# Calculated mean nearest-neighbour distance and Fermi velocity of crystals that contain tungsten

Calculations with PBE, run in CP2K, supplied the mean nearest-neighbour distance and Fermi velocity of the 16 crystals that contain tungsten collected in the table below.

```
crystal,structure,mean nearest-neighbour distance (Å),mean Fermi velocity (×10⁵ m/s)
WN,zinc blende,2.01,4.8
WSnC2,P3m1,2.05,5.4
TaWC2,R-3m,2.20,7.6
TiVWC,R3m,2.28,2.3
NbWSiC,P3m1,2.31,2.9
WSiGe2,P-4m2,2.45,3.0
VWSi2,Pmm2,2.51,3.6
Ru2W,P-3m1,2.62,3.7
CuW,Pmma,2.64,4.6
CoRu2W,P4/mmm,2.67,3.9
AlW3,Immm,2.68,4.0
IrWGe2,Heusler,2.69,4.6
TiAlRuW,F-43m,2.71,2.8
AlW,P4/mmm,2.71,7.5
NbVW2,P2/m,2.71,4.9
TaW2Mo,P4mm,2.76,7.3
```

No consistent relation between the mean nearest-neighbour distance and the Fermi velocity emerges from these values.